## Refractive index at 193 nm, volume per atom, reflectance at 589 nm and density of crystals of two elements

The refractive index at 193 nm, volume per atom, reflectance at 589 nm and density of 6 crystals of two elements follow. They were calculated with GPAW, using WC.

| crystal | refractive index at 193 nm | volume per atom (Å³) | reflectance at 589 nm (%) | density (g/cm³) |
|---|---|---|---|---|
| TaPt (CsCl type) | 1.7 | 16.7 | 81.0 | 18.719 |
| NbPt (CsCl type) | 1.5 | 16.6 | 68.3 | 14.365 |
| VPt (CsCl type) | 1.3 | 14.8 | 57.3 | 13.844 |
| TiPt (CsCl type) | 1.9 | 15.6 | 38.4 | 12.951 |
| TeO2 (P4_12_12) | 2.0 | 14.4 | 21.4 | 6.134 |
| BeO (P4_2/mnm) | 1.9 | 7.3 | 7.3 | 2.853 |

The highest refractive index at 193 nm belongs to TeO2, at 2.0. The lowest refractive index at 193 nm belongs to VPt, at 1.3. There is a negative tendency. Where the reflectance at 589 nm is higher, the refractive index at 193 nm is mostly lower. An exception: TaPt has a higher reflectance at 589 nm than VPt (81.0 % against 57.3 %). Its refractive index at 193 nm is higher all the same (1.7 against 1.3). One element moves down its group in the series VPt 1.3, NbPt 1.5, TaPt 1.7. The refractive index at 193 nm increases at every step.